The following table holds the Young's modulus, band gap and density of 8 crystals that contain zirconium. The values come from calculations in SIESTA 5.4.2 with WC.

```json
[
  {"crystal": "MgZr", "structure": "CsCl type", "Young's modulus (GPa)": 84, "band gap (eV)": 0.0, "density (g/cm³)": 4.5},
  {"crystal": "Li2ZrF6", "structure": "P-31m", "Young's modulus (GPa)": 95, "band gap (eV)": 6.7, "density (g/cm³)": 3.6},
  {"crystal": "ZrC", "structure": "zinc blende", "Young's modulus (GPa)": 102, "band gap (eV)": 0.4, "density (g/cm³)": 5.3},
  {"crystal": "ZrAs", "structure": "rock salt", "Young's modulus (GPa)": 174, "band gap (eV)": 0.0, "density (g/cm³)": 6.9},
  {"crystal": "ZrAs", "structure": "P6_3/mmc", "Young's modulus (GPa)": 182, "band gap (eV)": 0.0, "density (g/cm³)": 6.9},
  {"crystal": "BaZrO3", "structure": "cubic perovskite", "Young's modulus (GPa)": 250, "band gap (eV)": 3.1, "density (g/cm³)": 6.2},
  {"crystal": "ZrN", "structure": "WC type", "Young's modulus (GPa)": 325, "band gap (eV)": 0.0, "density (g/cm³)": 7.2},
  {"crystal": "ZrC", "structure": "rock salt", "Young's modulus (GPa)": 413, "band gap (eV)": 0.0, "density (g/cm³)": 6.7}
]
```

- Of all entries, ZrC (rock salt) has the highest Young's modulus (413 GPa) and MgZr the lowest Young's modulus (84 GPa).
- Across the table, the density mostly increases with the Young's modulus.
- BaZrO3 and ZrAs (rock salt) depart from this tendency. The Young's modulus of BaZrO3 is higher (250 GPa against 174 GPa), but its density is lower (6.2 g/cm³ against 6.9 g/cm³).